## Computed effective electron mass, maximum zone-centre phonon frequency without LO shift, mean nearest-neighbour distance and effective hole mass for crystals that contain tellurium

This table gives the effective electron mass, maximum zone-centre phonon frequency without LO shift, mean nearest-neighbour distance and effective hole mass of 8 crystals that contain tellurium. All values were calculated with PBE using CP2K.

| crystal | electron mass (mₑ) | max. phonon at Γ, no LO shift (cm⁻¹) | mean nearest-neighbour distance (Å) | hole mass (mₑ) |
|---|---|---|---|---|
| AlCuTe2 (I-42d) | 0.098 | 307.17 | 2.636 | 0.24 |
| Y2Te2O (P-6m2) | 0.475 | 295.97 | 2.738 | 0.56 |
| ZnCdTe2 (P3m1) | 0.063 | 178.57 | 2.745 | 0.17 |
| ZnPbTe2 (R3m) | 0.421 | 170.73 | 2.809 | 0.37 |
| CdPbTeSe (P3m1) | 0.343 | 159.11 | 2.858 | 0.38 |
| CdTe (wurtzite) | 0.050 | 138.38 | 2.870 | 0.15 |
| CdTe (zinc blende) | 0.050 | 133.38 | 2.875 | 0.13 |
| SrTe (rock salt) | 0.350 | 110.73 | 3.369 | 0.34 |

I obtain the highest maximum zone-centre phonon frequency without LO shift for AlCuTe2, with 307.17 cm⁻¹, and the lowest for SrTe, with 110.73 cm⁻¹. The order of the crystals by maximum zone-centre phonon frequency without LO shift is the exact reverse of their order by mean nearest-neighbour distance.